### Results for crystals that contain zinc (volume per atom and Fermi velocity)

Here are 7 crystals that contain zinc. For each I give the volume per atom and Fermi velocity as I calculated them at the MS2 level with VASP 6.6.1.

```
crystal	volume per atom (Å³)	mean Fermi velocity (×10⁵ m/s)
LaZn (CsCl type)	25.4	4.4
YZn (CsCl type)	22.3	3.3
ZnPt (P4/mmm)	13.9	11.8
LiZn (P4/mmm)	13.8	10.9
ZnPd (P4/mmm)	13.7	10.7
MnZn (CsCl type)	12.8	3.6
ZnNi (P4/mmm)	11.4	7.2
```

There is no pattern I can make out linking volume per atom to Fermi velocity for these crystals. The spread in Fermi velocity is set by ZnPt, at 11.8 ×10⁵ m/s, and YZn, at 3.3 ×10⁵ m/s. In ZnNi 7.2 ×10⁵ m/s, ZnPd 10.7 ×10⁵ m/s, ZnPt 11.8 ×10⁵ m/s, each step down the group gives a larger value of Fermi velocity.